The table lists 7 crystals that contain molybdenum with their mean nearest-neighbour distance and effective electron mass. All values were calculated with LAK in VASP.

```json
[
  {"crystal": "V4WMoO16", "structure": "C2", "mean nearest-neighbour distance (Å)": 1.7435, "electron mass (mₑ)": 1.02},
  {"crystal": "Na2MoO4", "structure": "spinel", "mean nearest-neighbour distance (Å)": 1.9472, "electron mass (mₑ)": 4.78},
  {"crystal": "MoPbO4", "structure": "I4_1/a", "mean nearest-neighbour distance (Å)": 1.9256, "electron mass (mₑ)": 1.07},
  {"crystal": "WMoPb2O8", "structure": "I-4", "mean nearest-neighbour distance (Å)": 1.9333, "electron mass (mₑ)": 1.22},
  {"crystal": "HfCdMoO6", "structure": "P312", "mean nearest-neighbour distance (Å)": 1.9978, "electron mass (mₑ)": 1.44},
  {"crystal": "CdMoSiO6", "structure": "P312", "mean nearest-neighbour distance (Å)": 1.8668, "electron mass (mₑ)": 1.25},
  {"crystal": "V2MoO8", "structure": "Cmm2", "mean nearest-neighbour distance (Å)": 1.7383, "electron mass (mₑ)": 1.10}
]
```

The largest value of the mean nearest-neighbour distance is 1.9978 Å, for HfCdMoO6. The smallest is 1.7383 Å, for V2MoO8. As a rule, a larger mean nearest-neighbour distance comes with a larger effective electron mass. The trend is clear but not strict. V4WMoO16 and V2MoO8 form an exception. The mean nearest-neighbour distance of V4WMoO16 is 1.7435 Å, against 1.7383 Å for V2MoO8. The effective electron mass of V4WMoO16 is 1.02 mₑ, which is smaller than the 1.10 mₑ of V2MoO8.